Calculated defect formation energy and outward shift of the neighbours of point defects in crystals that contain mercury

The following table contains the defect formation energy and outward shift of the neighbours of 9 point defects in crystals that contain mercury. These values were obtained by calculation with PBE, run in GPAW 26.7.0.

```
crystal     crystal structure                                             defect  defect formation energy (eV)  mean outward shift of neighbours (Å)
ZnHgS2                   P3m1                Zn-on-Hg antisite, cell of 36 atoms                          -1.4                                -0.183
Cd4Hg2Te5S               P3m1  Hg-on-Te antisite (site 4 of 5), cell of 36 atoms                           2.4                                 0.114
Cs2CdHgF6               Fm-3m                        F vacancy, cell of 29 atoms                           3.6                                -0.018
ZnCdHgS3                 P3m1                       Zn vacancy, cell of 23 atoms                           3.6                                 0.028
HgSiSeC                     –         Se-on-Si antisite, sheet, cell of 36 atoms                          -1.1                                 0.093
LaHg                CsCl type                       Hg vacancy, cell of 31 atoms                           1.5                                -0.044
Cu2HgSnS4               I-42m                 S-on-Sn antisite, cell of 32 atoms                           2.9                                -0.006
Hg4Pt                   Im-3m                       Hg vacancy, cell of 24 atoms                           0.9                                 0.057
Zn3HgTe4                 P3m1  Te-on-Zn antisite (site 1 of 3), cell of 32 atoms                           2.5                                 0.278
```

No crystal in the table exceeded the Te-on-Zn antisite in Zn3HgTe4 in outward shift of the neighbours (0.278 Å), and none fell below the Zn-on-Hg antisite in ZnHgS2 (-0.183 Å). Knowing the defect formation energy of a crystal in this table gave little indication of its outward shift of the neighbours. Defect energies were computed for neutral defects, with atoms exchanged against the pure elements.